Calculated values of density, maximum zone-centre phonon frequency without LO shift and minimum optical phonon frequency for 13 crystals that contain sulfur follow. All runs used LDA in CP2K 2026.2.

```
crystal	structure	density (g/cm³)	max. phonon at Γ, no LO shift (cm⁻¹)	min. optical phonon at Γ (cm⁻¹)
Cd2Si2Te3S3	C2/m	5.6	416.76	-147
ZrTiS4	P3m1	3.8	371.86	-77
GaInSeS	P3m1	5.1	315.49	20
ZnHgTeS	Pmm2	6.9	255.41	31
Zn3Cd2Se2S3	R3m	5.1	343.28	31
MgCd2SeS2	P3m1	4.4	345.76	34
TiSnS4	P-3m1	4.2	373.93	36
BiSbTe2S	Pm	6.9	226.62	37
ZrTiS4	P-3m1	3.9	376.06	42
Sb2Te2S	R3m	6.3	207.60	54
Sb2S3	R-3m	5.0	289.86	61
TiS3	P2_1/m	3.5	543.19	75
Cu2ZnSnS4	I-42m	4.8	350.99	77
```

Averaged over the 4 crystals that contain tellurium, the density is 6.4 g/cm³. The remaining crystals average 4.4 g/cm³. Crystals with a higher maximum zone-centre phonon frequency without LO shift mostly have a lower density. One exception: Cd2Si2Te3S3 has a higher maximum zone-centre phonon frequency without LO shift than MgCd2SeS2 (416.76 cm⁻¹ against 345.76 cm⁻¹), while its density is higher (5.6 g/cm³ against 4.4 g/cm³).

If a phonon frequency in the table is negative, it is imaginary, and the structure is then not stable in its current form.